In VASP, we ran PBEsol calculations on 11 crystals of three elements. The table holds the resulting volume per atom and minimum direct gap. Unlike the other columns, the mean atomic mass comes straight from the formula and not from the calculations.

| crystal | volume per atom (Å³) | mean atomic mass (u) | minimum direct gap (eV) |
|---|---|---|---|
| KInSe2 (P-4m2) | 34.3 | 78 | 0.92 |
| Cd2TeSe (Pmc2_1) | 31.1 | 108 | 0.49 |
| Rb3ZnCl5 (I4/mcm) | 29.7 | 55 | 4.29 |
| Al4GaP5 (Cm) | 20.4 | 33 | 1.93 |
| ZnSiS3 (Cc) | 20.3 | 38 | 2.49 |
| KNbO3 (Pm) | 12.8 | 36 | 2.75 |
| InB2N3 (C2/m) | 11.6 | 30 | 0.15 |
| SiSn3O8 (Cmmm) | 11.0 | 43 | 1.22 |
| Si3GeC4 (Amm2) | 10.7 | 26 | 1.38 |
| TiAl2O5 (Cmc2_1) | 10.2 | 23 | 3.37 |
| MgZn3O4 (Pmmm) | 9.7 | 36 | 1.37 |

If you compare the volume per atom and the mean atomic mass column, you will see that a larger volume per atom mostly goes with a higher mean atomic mass. Al4GaP5 and SiSn3O8 go against this tendency. The volume per atom is 20.4 Å³ for Al4GaP5 and 11.0 Å³ for SiSn3O8, so it is larger for Al4GaP5, but the mean atomic mass of Al4GaP5 is lower: 33 u compared with 43 u.